For 18 films with (110) faces that contain sulfur, electron affinity and mean nearest-neighbour distance were computed at the PBEsol level using VASP and are summarized in the table.

```
crystal            crystal structure                     film  electron affinity (eV)  mean nearest-neighbour distance (Å)
EuS(110)                   rock salt                    4.0 Å                    2.37                               2.7153
RbInS2(110)                    I-42d                   10.4 Å                    3.08                               2.6188
Mg2SeS(110)                   P4/mmm                    8.0 Å                    3.23                               2.5937
Ba2MgSO6(110)                  Fm-3m                    5.5 Å                    3.32                               1.9163
Zn5Se2S3(110)                      –  10 Å, Se at the surface                    3.58                               2.3003
Pb2TeS(110)                   P4/mmm                    6.3 Å                    3.60                               2.8354
Pb2SeS(110)                   P4/mmm                    9.0 Å                    3.77                               2.9087
GaCuS2(110)                    I-42d                    7.5 Å                    3.89                               2.2237
PbS(110)                   rock salt                   18.8 Å                    4.22                               2.8425
SnS(110)                        Pnma                    9.4 Å                    4.36                               2.5498
Hg5Te2S3(110)                      –  10 Å, Te at the surface                    4.47                               2.5492
Cd2SeS(110)                   P4/mmm                    5.5 Å                    4.63                               2.6562
MgCdS2(110)                   P4/mmm                   13.3 Å                    4.70                               2.6061
SnSeS(110)                      Imma                    5.3 Å                    4.70                               2.5188
Hg5Te3S2(110)                      –   12 Å, S at the surface                    5.13                               2.6597
HfSnS4(110)                     Imma                    7.7 Å                    5.28                               2.4387
PdPtS2(110)                     Pmm2                   15.1 Å                    5.30                               2.2777
Zr3Sn3Te2S10(110)                  –   8 Å, Te at the surface                    5.34                               2.4793
```

Among the listed crystals, electron affinity is largest for Zr3Sn3Te2S10(110) (5.34 eV) and smallest for EuS(110) (2.37 eV). No clear relation between electron affinity and mean nearest-neighbour distance is apparent in this set.